The defect formation energy, maximum gap near the Fermi level and maximum atomic spin moment of point defects in crystals that contain aluminium as calculated

Listed here are the defect formation energy, maximum gap near the Fermi level and maximum atomic spin moment of 7 point defects in crystals that contain aluminium, each value calculated with PBE in VASP 6.6.1.

| crystal | crystal structure | defect | defect formation energy (eV) | max. gap near the Fermi level (eV) | max. spin moment of an atom (μB) |
|---|---|---|---|---|---|
| Al2O3 | R-3 | Al vacancy (site 1 of 3), cell of 39 atoms | 11.9 | 5.4 | 0.282 |
| MgAl2O4 | spinel | Mg vacancy, cell of 27 atoms | 8.5 | 4.4 | 0.381 |
| Al3GaO6 | R3 | Al vacancy (site 1 of 3), cell of 39 atoms | 11.7 | 4.3 | 0.353 |
| Sr2TaAlO6 | Fm-3m | Sr-on-Ta antisite, cell of 40 atoms | 10.9 | 3.6 | 0.248 |
| Al2GaN3 | Cm | N vacancy (site 3 of 6), cell of 35 atoms | 5.9 | 2.6 | 0.045 |
| LiAlS2 | P3m1 | Li vacancy, cell of 35 atoms | 3.2 | 1.3 | 0.153 |
| Al3GaP4 | P-43m | P interstitial, cell of 33 atoms | 3.3 | 0.4 | 0.133 |

Where the defect formation energy is higher, the maximum gap near the Fermi level tends to be larger too. One deviation concerns the Al vacancy in Al3GaO6 and the Mg vacancy in MgAl2O4: with 11.7 eV against 8.5 eV, the Al vacancy in Al3GaO6 has the higher defect formation energy, yet its maximum gap near the Fermi level, 4.3 eV, is smaller than the 4.4 eV of the Mg vacancy in MgAl2O4.

No crystal here has a defect formation energy above that of the Al vacancy in Al2O3 (11.9 eV) or below that of the Li vacancy in LiAlS2 (3.2 eV). The 4 crystals that contain oxygen have a mean defect formation energy of 10.8 eV, the others one of 4.1 eV.

The defects carry no charge, and each energy assumes that atoms are exchanged with the pure elements.